**Calculated density of states near the Fermi level and Fermi velocity of crystals of space group R3m**

For 10 crystals of space group R3m, the density of states near the Fermi level and Fermi velocity were calculated with LDA (VWN) in FLEUR and are given below. Geometries were taken from a prior relaxation with PBE+D3(BJ). Unlike the other columns, the mean atomic mass does not come from the calculations but from the formula.

| crystal | mean atomic mass (u) | DOS within 0.2 eV of the Fermi level (states/eV per atom) | mean Fermi velocity (×10⁵ m/s) |
|---|---|---|---|
| AuBiSeS | 129 | 0.261 | 4.2 |
| AlAuPBr | 84 | 0.292 | 4.4 |
| SnSeS | 77 | 0.340 | 5.9 |
| AlAuPI | 95 | 0.366 | 5.0 |
| AuSbSeS | 107 | 0.711 | 4.1 |
| ReTeS | 115 | 0.744 | 3.2 |
| NbS2 | 52 | 0.859 | 2.5 |
| NbSe2 | 84 | 0.870 | 2.6 |
| NbSeS | 68 | 0.889 | 2.3 |
| NbTeS | 84 | 1.050 | 2.1 |

- The highest density of states near the Fermi level belongs to NbTeS and the lowest density of states near the Fermi level to AuBiSeS.
- Fermi velocity and density of states near the Fermi level mostly move in opposite directions in this set.
- Compare SnSeS and AuBiSeS: Fermi velocity 5.9 ×10⁵ m/s and 4.2 ×10⁵ m/s, density of states near the Fermi level 0.340 states/eV per atom and 0.261 states/eV per atom. Despite the higher Fermi velocity, SnSeS has the higher density of states near the Fermi level.
- The mean density of states near the Fermi level is 0.917 states/eV per atom for the 4 crystals that contain niobium and 0.452 states/eV per atom for all others.